Each row is one of 10 crystals of two elements. The columns give volume per atom and density. Every value was calculated with PBEsol, using VASP.

```
crystal,structure,volume per atom (Å³),density (g/cm³)
Li2S,antifluorite,15.1,1.7
KF,P6_3mc,24.9,1.9
HF,Pmmn,8.2,2.0
CsH,P2_13,30.9,3.6
AgI,Imm2,33.5,5.8
MnGa4,Im-3m,16.8,6.6
WO3,P4/nmm,13.9,6.9
ZrGe2,P6/mmm,18.6,7.1
CuI,NiAs type,22.2,7.1
PtBi,NiAs type,22.6,14.8
```

For volume per atom, AgI leads with 33.5 Å³. HF comes last with 8.2 Å³. There is no clear pattern between the density and the volume per atom in this data. Mean atomic mass divided by volume per atom gives the density. The mass is in u and the volume in Å³. A factor of 1.6605 converts to g/cm³.